# Distance to the site's neighbours and density of states near the Fermi level of point defects in crystals that contain gold

This table gives calculated distance to the site's neighbours and density of states near the Fermi level for 13 point defects in crystals that contain gold. All values come from HSE06 calculations that we run in the unnamed code.

```
crystal      crystal structure                      defect  mean distance to neighbours (Å)  DOS within 0.4 eV of the Fermi level (states/eV per atom)
Ta3Au                    Pm-3n  Ag-doped, cell of 32 atoms                            2.907                                                        0.9
Ti3Au                    Pm-3n                    12.5% Ni                            2.782                                                        0.7
TiAu                    P4/nmm                      25% Ag                            2.988                                                        0.4
Sr2AlGa3Au4               C222  Ag-doped, cell of 30 atoms                            2.683                                                        0.4
AuSnSb                   P2_13  Ge-doped, cell of 24 atoms                            2.665                                                        0.3
LaNiAuSn2                 Cmme  As-doped, cell of 30 atoms                            2.657                                                        0.3
Au2PdSn3                  R-3c                    16.7% Ga                            2.697                                                        0.3
AuSn                 NiAs type  Na-doped, cell of 32 atoms                            2.992                                                        0.3
CaAu2Ge2                I4/mmm  As-doped, cell of 25 atoms                            2.681                                                        0.2
NbAu2                   P6/mmm                    8.33% Pt                            2.833                                                        0.2
Ag3Au                   I4/mmm  Hg-doped, cell of 32 atoms                            2.952                                                        0.2
Zn5Au                    P-62m                    6.67% Al                            2.796                                                        0.2
Ba3Zn2Au2P4              P-3m1  Al-doped, cell of 44 atoms                            2.480                                                        0.2
```

The largest distance to the site's neighbours we find is that of Na-doped AuSn, 2.992 Å, and the smallest distance to the site's neighbours is that of Al-doped Ba3Zn2Au2P4, 2.480 Å. Sorting the crystals by density of states near the Fermi level does not bring the distance to the site's neighbours into any clear order.